# Exercise on crystals that contain sulfur: shear modulus, bulk modulus, formation energy and elastic constant C33

We start from 9 crystals that contain sulfur. For each of them the table gives the shear modulus, bulk modulus, formation energy and elastic constant C33, calculated at the LDA level with CP2K 2026.2.

| crystal | shear modulus (GPa) | bulk modulus (GPa) | formation energy (eV/atom) | C33 (GPa) |
|---|---|---|---|---|
| Sb2Te2S (R3m) | 29.15 | 48.9 | -0.15 | 63 |
| GeBi2Te3S (R3m) | 27.36 | 44.6 | -0.19 | 58 |
| Hg5Se2S3 (I-4m2) | 15.29 | 61.7 | -0.24 | 71 |
| BiSb3S6 (R3m) | 31.44 | 48.6 | -0.32 | 56 |
| CdPb2Te2S (P-3m1) | 24.47 | 57.7 | -0.40 | 77 |
| ZnCuAgGeS4 (I-4) | 29.97 | 85.3 | -0.53 | 113 |
| GaInS2 (P6_3mc) | 20.61 | 36.6 | -0.67 | 45 |
| Al2Ge2S5 (P-3m1) | 22.08 | 51.2 | -0.79 | 61 |
| CaHgSO (P6_3mc) | 19.29 | 75.5 | -1.61 | 112 |

Of the crystals in the table, ZnCuAgGeS4 has the highest elastic constant C33, 113 GPa, and GaInS2 has the lowest, 45 GPa. Compare the elastic constant C33 with the bulk modulus: where one is higher, the other is usually higher too. The tendency does not hold for Sb2Te2S and Al2Ge2S5. The elastic constant C33 of Sb2Te2S is higher, 63 GPa against 61 GPa, but its bulk modulus, 48.9 GPa, is lower than that of Al2Ge2S5, 51.2 GPa.